# Crystals of three elements: density and volume per atom

For 10 crystals of three elements, the density and volume per atom were calculated with rigid-ion Morse, using LAMMPS 22 Jul 2025. The results are given in the following table. The mean atomic mass in the table is not a result of the calculations. It follows directly from the chemical formula.

| crystal | mean atomic mass (u) | density (g/cm³) | volume per atom (Å³) |
|---|---|---|---|
| MgZn5O6 (C2) | 37 | 5.275 | 11.7 |
| GeSn3O8 (Cm) | 46 | 5.874 | 13.1 |
| Ba3TiO5 (I4/mcm) | 60 | 5.533 | 18.0 |
| Ca2ZrO4 (I4/mmm) | 34 | 3.818 | 14.6 |
| Ge3SnO8 (R-3) | 39 | 6.776 | 9.5 |
| Mg3ZnO4 (Imm2) | 25 | 3.764 | 11.2 |
| TiAl2O5 (Cmc2_1) | 23 | 3.724 | 10.1 |
| BaZrO3 (I4/mcm) | 55 | 6.215 | 14.8 |
| MgTiO3 (R-3c) | 24 | 3.859 | 10.3 |
| Mg4Zn3O7 (C2/m) | 29 | 5.158 | 9.3 |

- The volume per atom ranges from 9.3 Å³ for Mg4Zn3O7 to 18.0 Å³ for Ba3TiO5.
- The data show that a higher mean atomic mass is usually found alongside a larger volume per atom.
- An exception is found in Mg3ZnO4 and Ge3SnO8: the volume per atom of Mg3ZnO4 is larger (11.2 Å³ against 9.5 Å³), but its mean atomic mass of 25 u is lower than the 39 u of Ge3SnO8.
- The mean volume per atom is 10.6 Å³ among the 4 crystals that contain magnesium and 13.3 Å³ among the remainder.
- A nearly equal volume per atom (14.6 Å³ for Ca2ZrO4, 14.8 Å³ for BaZrO3) does not bring an equal mean atomic mass here: the values are 34 u and 55 u.